We report the distance to the site's neighbours and maximum atomic spin moment of 12 point defects in crystals that contain platinum, calculated at the PBEsol level with the unnamed plane-wave code.

```
crystal    crystal structure                                             defect  mean distance to neighbours (Å)  max. spin moment of an atom (μB)
NiPt3             Cu3Au type                                           8.33% Zn                             2.68                             0.616
MnPt3             Cu3Au type                         Ti-doped, cell of 32 atoms                             2.73                             3.782
Cu3Pt             Cu3Au type                                             25% Fe                             2.55                             2.885
Co3PtSi4                Amm2                         Au-doped, cell of 32 atoms                             2.74                             0.185
K2PtCl4               P4/mmm                          S-doped, cell of 28 atoms                             2.20                             0.304
Fe3Co5Pt8               Amm2                                             10% Mn                             2.66                             3.292
Ni7Pt                   C2/m                                           14.3% Pd                             2.56                             0.784
Co3Ni3Pt2               Pmmm                                           16.7% Pd                             2.61                             1.879
PdPt4                   C2/m  8.33% Ni, +0.5% biaxial strain in the (001) plane                             2.73                             0.776
MnNi9Pt2                Cmmm                         Co-doped, cell of 24 atoms                             2.48                             3.108
VPt3                  I4/mmm                         Au-doped, cell of 32 atoms                             2.76                             0.671
NiCu3Pt                  R3m                                           8.33% Mn                             2.60                             3.510
```

No clear relationship between the maximum atomic spin moment and the distance to the site's neighbours emerges from this table. Ti-doped MnPt3 shows the largest maximum atomic spin moment of the set (3.782 μB). At the other end lies Au-doped Co3PtSi4, with 0.185 μB.